Computed volume per atom and minimum direct gap of crystals of space group Pmm2

I calculated the volume per atom and minimum direct gap of 15 crystals of space group Pmm2 with LDA, using VASP, and collected the results in the following table.

```
crystal,volume per atom (Å³),minimum direct gap (eV)
Al3InSb4,29.909,0.994
BeCdTeSe,24.148,1.006
Al3InAs4,23.608,1.220
Ga6Sb2As3P,23.450,0.224
Si3Ge4Sn,22.640,0.245
Al3InP4,21.198,1.392
SiGe,20.896,0.496
BeCdSeS,19.889,1.523
SrZr2PbO6,13.984,3.437
CaZr2PbO6,13.856,3.268
KLaHf2O6,13.312,3.610
HfTiPb2O6,12.961,2.219
HfTi2Pb3O9,12.694,2.137
AlB3PN3,10.920,1.384
Zr3TiO8,10.506,2.814
```

Al3InSb4 had the largest volume per atom of all the crystals, 29.909 Å³, whereas the volume per atom of Zr3TiO8 was the smallest, 10.506 Å³. When the crystals were compared, those with a larger minimum direct gap mostly had a smaller volume per atom.

An exception to this was SrZr2PbO6: its minimum direct gap (3.437 eV) was larger than that of AlB3PN3 (1.384 eV), but its volume per atom (13.984 Å³) was larger than that of AlB3PN3 (10.920 Å³). Al3InSb4 and Ga6Sb2As3P likewise went against the tendency. In our results Al3InSb4 showed the larger minimum direct gap (0.994 eV versus 0.224 eV) together with a larger volume per atom (29.909 Å³ versus 23.450 Å³). In the series Al3InP4 21.198 Å³, Al3InAs4 23.608 Å³, Al3InSb4 29.909 Å³, only one element changed, moving down a group of the periodic table, and the volume per atom increased at every step.